Calculations with PBE+D4, performed in CP2K 2026.2, provide the minimum optical phonon frequency and band gap of the 6 crystals that contain lithium gathered in the following table.

| crystal | structure | min. optical phonon at Γ (cm⁻¹) | band gap (eV) |
|---|---|---|---|
| Li2AuP | P6_3/mmc | 23.16 | 0.000 |
| Li2CdSiSe4 | I-4 | 53.18 | 2.402 |
| Li2CuAs | Heusler | 76.04 | 0.000 |
| Li2AuAs | Heusler | 91.90 | 0.000 |
| Li4SeS | R-3m | 112.82 | 3.314 |
| NaLiC2 | Imm2 | 175.33 | 3.689 |

In terms of minimum optical phonon frequency, the table spans from Li2AuP, at 23.16 cm⁻¹, up to NaLiC2, at 175.33 cm⁻¹. Crystals with a higher minimum optical phonon frequency tend to have a larger band gap as well. An example of an exception is provided by Li2AuAs and Li2CdSiSe4. The minimum optical phonon frequency is higher for Li2AuAs (91.90 cm⁻¹) than for Li2CdSiSe4 (53.18 cm⁻¹), but the band gap is smaller for Li2AuAs, at 0.000 eV against 2.402 eV.